### Calculated volume per atom and density of crystals of space group P4/mmm that contain fluorine

Using PBE in VASP, we calculated the volume per atom and density of 12 crystals of space group P4/mmm that contain fluorine, and the results are collected in the table below. The mean atomic mass needs no calculation of this kind, as it follows from the formula alone.

| crystal | mean atomic mass (u) | volume per atom (Å³) | density (g/cm³) |
|---|---|---|---|
| CuF | 41.27 | 10.71 | 6.4 |
| Sc2B5F | 20.37 | 11.78 | 2.9 |
| MoF | 57.47 | 12.96 | 7.4 |
| Mn2F | 42.96 | 14.48 | 4.9 |
| Ta2SiOF2 | 74.00 | 15.48 | 7.9 |
| ZnCdF4 | 42.30 | 15.51 | 4.5 |
| Zn3F | 53.78 | 15.70 | 5.7 |
| TlMo4F | 101.20 | 18.64 | 9.0 |
| Hf5F | 151.91 | 20.16 | 12.5 |
| LaSc2F | 61.95 | 24.88 | 4.1 |
| La2AlF | 80.95 | 27.10 | 5.0 |
| Tl2F | 142.59 | 43.92 | 5.4 |

For volume per atom, Tl2F sits at the upper end of the table with 43.92 Å³ and CuF at the lower end with 10.71 Å³. The volume per atom and the mean atomic mass move together for most of these crystals, a larger volume per atom generally coming with a higher mean atomic mass. One pair that breaks the pattern is ZnCdF4 and MoF. Although ZnCdF4 has a larger volume per atom (15.51 Å³, compared with 12.96 Å³ for MoF), its mean atomic mass is lower (42.30 u, compared with 57.47 u).

As a rule, PBE overestimates volumes by a small margin, so the densities it gives are somewhat low.